For each of 10 sheets that contain indium the table gives mean nearest-neighbour distance, minimum direct gap and layer spacing from rVV10 calculations run in the unnamed plane-wave code.

<table>
<tr><th>crystal</th><th>form</th><th>mean nearest-neighbour distance (Å)</th><th>minimum direct gap (eV)</th><th>layer spacing (Å)</th></tr>
<tr><td>In2SiS3</td><td>3 layers</td><td>2.399</td><td>1.843</td><td>5.90</td></tr>
<tr><td>AlIn3Se4</td><td>4 layers</td><td>2.588</td><td>1.295</td><td>4.75</td></tr>
<tr><td>GaInSe2</td><td>2 layers</td><td>2.610</td><td>0.802</td><td>8.21</td></tr>
<tr><td>In2SeS</td><td>3 layers</td><td>2.633</td><td>0.660</td><td>8.28</td></tr>
<tr><td>GaInS2</td><td>4 layers</td><td>2.474</td><td>0.635</td><td>7.94</td></tr>
<tr><td>InGeBiTe4</td><td>2 layers</td><td>3.030</td><td>0.442</td><td>13.74</td></tr>
<tr><td>InGeTe3</td><td>2 layers</td><td>2.688</td><td>0.475</td><td>7.17</td></tr>
<tr><td>GaIn5Se6</td><td>2 layers</td><td>2.648</td><td>0.820</td><td>8.34</td></tr>
<tr><td>InBiI2Br4</td><td>3 layers</td><td>2.834</td><td>2.008</td><td>6.56</td></tr>
<tr><td>In2Bi2Sb2Te9</td><td>2 layers</td><td>3.040</td><td>0.296</td><td>10.25</td></tr>
</table>

A larger minimum direct gap generally goes with a smaller layer spacing here, though not in every case. The tendency fails for GaIn5Se6 compared with InGeTe3. Its minimum direct gap is larger (0.820 eV against 0.475 eV), but its layer spacing is larger (8.34 Å against 7.17 Å).